# Calculated maximum shift of a host atom, defect formation energy and outward shift of the neighbours of point defects in crystals that contain silicon

VASP 6.6.1 was used with PBEsol to calculate the maximum shift of a host atom, defect formation energy and outward shift of the neighbours of the 10 point defects in crystals that contain silicon tabulated below.

| crystal | crystal structure | defect | max. shift of a host atom (Å) | defect formation energy (eV) | mean outward shift of neighbours (Å) |
|---|---|---|---|---|---|
| Si4SnC5 | P3m1 | Sn-on-Si antisite (site 4 of 4), cell of 30 atoms | 0.20 | 2.22 | 0.20 |
| MoSiC2 | R3m | Si vacancy, cell of 27 atoms | 0.31 | 4.00 | 0.28 |
| ZnSiN2 | R3m | Zn-on-Si antisite, −1.2% biaxial strain in the (0001) plane, cell of 28 atoms | 0.22 | 1.89 | 0.22 |
| ZrTiSi2 | P2_1/m | Si vacancy (next to 2 Si, 3 Ti and 4 Zr), cell of 31 atoms | 0.11 | 2.94 | -0.02 |
| CdCu2SiSe4 | I-4 | Cu vacancy (site 2 of 2), cell of 31 atoms | 0.16 | 0.33 | -0.14 |
| SiC | zinc blende | Si vacancy, cell of 31 atoms | 0.16 | 8.13 | 0.16 |
| Pt2SiGe | Pmma | Pt vacancy (next to 2 Ge and 4 Si), cell of 31 atoms | 0.17 | 2.05 | -0.03 |
| CoNi3Si8 | Pmmm | Ni-on-Si antisite (next to 4 Ni), cell of 24 atoms | 0.23 | 0.12 | 0.16 |
| Si3Ge | C2 | Si-on-Ge antisite, cell of 24 atoms | 0.04 | 0.47 | -0.03 |
| Si7Sn | P-43m | Sn-on-Si antisite (next to 4 Si), cell of 32 atoms | 0.18 | 0.42 | 0.18 |

In most cases, the entries with a larger maximum shift of a host atom are also those with a larger outward shift of the neighbours. The trend does not hold for the Ni-on-Si antisite in CoNi3Si8 and the Sn-on-Si antisite in Si4SnC5. Although the Ni-on-Si antisite in CoNi3Si8 has the larger maximum shift of a host atom of the two (0.23 Å versus 0.20 Å), its outward shift of the neighbours of 0.16 Å is smaller than that of the Sn-on-Si antisite in Si4SnC5 (0.20 Å). The Si vacancy in MoSiC2 has the largest maximum shift of a host atom of all entries, at 0.31 Å. At the other end is the Si-on-Ge antisite in Si3Ge, with 0.04 Å. All defects are neutral, and their energies refer to atoms exchanged with the pure elements.